I ran SevenNet-0 calculations in SevenNet for 6 crystals of space group P4/mmm that contain palladium. The table gives their elastic constant C11, elastic constant C13, elastic constant C44 and formation energy.

| crystal | C11 (GPa) | C13 (GPa) | C44 (GPa) | formation energy (eV/atom) |
|---|---|---|---|---|
| Al2PdRu | 255.18 | 143 | 59 | −0.889 |
| Zn2PdPt | 131.25 | 129 | 39 | −0.555 |
| Fe2CoPd | 232.38 | 127 | 78 | 0.015 |
| AlAuPd6 | 170.23 | 142 | 53 | −0.360 |
| Mn2FePd9 | 131.66 | 94 | 56 | −0.163 |
| Ag6AuPd | 116.32 | 94 | 24 | −0.052 |

Formation energy and elastic constant C13 mostly move in opposite directions. Where the formation energy is higher, the elastic constant C13 is usually lower. Against this, Fe2CoPd has a higher formation energy than Mn2FePd9 (0.015 eV/atom against −0.163 eV/atom). Its elastic constant C13, 127 GPa, is higher than that of Mn2FePd9, 94 GPa. The formation energy ranges from −0.889 eV/atom for Al2PdRu to 0.015 eV/atom for Fe2CoPd.